Each row gives the calculated distance to the site's neighbours and change in volume per atom of one of 11 point defects in crystals that contain platinum (PET-OMAD-S, UPET).

```
crystal       crystal structure                      defect  mean distance to neighbours (Å)  change in volume (%)
Al4CuPt                    I422  Cd-doped, cell of 24 atoms                            3.031                 1.335
Pd3Pt5                     P2/m                    16.7% In                            2.781                 1.789
AgPt                    WC type                    5.56% Ni                            2.774                -0.744
Pt3W                     I4/mmm                      20% Re                            2.764                -0.302
Pt                          fcc  Pd-doped, cell of 27 atoms                            2.760                -0.159
Pt5Rh3                   I4/mmm                       5% Zn                            2.706                -0.441
CaPt2               cubic Laves  In-doped, cell of 24 atoms                            2.691                 1.730
Pt3IrSi4                     Pm                    16.7% Ga                            2.685                 1.228
Ni2Pt2Si3Ge                  Pm                      25% Pd                            2.627                -0.300
PdPtSi             half-Heusler  Ag-doped, cell of 24 atoms                            2.505                 0.889
Ni3Pd2Pt3Si4                 Pm  As-doped, cell of 24 atoms                            2.466                 1.777
```

At the extremes of change in volume per atom stand Pd3Pt5 with 16.7% In with 1.789 % and AgPt with 5.56% Ni with -0.744 %. The change in volume per atom does not follow the distance to the site's neighbours in any clear way here. Pd3Pt5 with 16.7% In and Pt3W with 20% Re have nearly the same distance to the site's neighbours (2.781 Å, 2.764 Å) but clearly different changes in volume per atom (1.789 %, -0.302 %).